## Results for crystals of four elements: degree of spin polarisation near the Fermi level, net spin moment per atom and density of states near the Fermi level

For 6 crystals of four elements, the degree of spin polarisation near the Fermi level, net spin moment per atom and density of states near the Fermi level were calculated with PBEsol using GPAW with local orbitals, and the results are given below. These calculations started from structures that had already been relaxed with PBE.

```
crystal,structure,degree of spin polarisation (%),net moment per atom (μB),DOS within 0.2 eV of the Fermi level (states/eV per atom)
CoPb2TeO6,Fm-3m,97.52,0.31,0.72
TaFePb2O6,Pmm2,56.14,0.43,0.24
MnZnPI,P3m1,28.86,1.22,0.24
K2FeCoSe4,C2,87.79,0.13,0.48
Cd2CoTeO6,Fm-3m,91.23,0.32,0.60
CoGe2TeO6,Fm-3m,96.64,0.30,0.65
```

The 3 crystals that contain tellurium had a mean density of states near the Fermi level of 0.66 states/eV per atom, the others one of 0.32 states/eV per atom. A higher degree of spin polarisation near the Fermi level generally went together with a higher density of states near the Fermi level.